### Computed defect formation energy and maximum gap near the Fermi level for aluminium vacancies

Listed below are 6 aluminium vacancies with their defect formation energy and maximum gap near the Fermi level, all calculated with r2SCAN+rVV10 using the unnamed plane-wave code.

```
crystal,crystal structure,defect,defect formation energy (eV),max. gap near the Fermi level (eV)
GaAlP2,R3m,"Al vacancy, cell of 27 atoms",3.4,0.6
AlInP2,Pmc2_1,"Al vacancy, cell of 31 atoms",5.6,1.5
ScAlN2,P4/mmm,"Al vacancy, cell of 63 atoms",6.0,1.1
Na7Al3O8,P-1,"Al vacancy (site 3 of 3), cell of 35 atoms",12.2,2.0
ScAl3O6,R3,"Al vacancy (site 3 of 3), cell of 39 atoms",12.8,5.1
Sc2AlGaO6,R3,"Al vacancy, cell of 39 atoms",12.9,4.4
```

The maximum gap near the Fermi level and the defect formation energy tend to rise together across the table. The Al vacancy in AlInP2 has a larger maximum gap near the Fermi level than the Al vacancy in ScAlN2, 1.5 eV against 1.1 eV. Its defect formation energy is nevertheless lower, 5.6 eV against 6.0 eV.

Crystals that contain oxygen, 3 in number, have a mean maximum gap near the Fermi level of 3.8 eV, while the rest average 1.1 eV. The Al vacancy in ScAl3O6 has the largest maximum gap near the Fermi level in the set, 5.1 eV, while the Al vacancy in GaAlP2 has the smallest maximum gap near the Fermi level, 0.6 eV.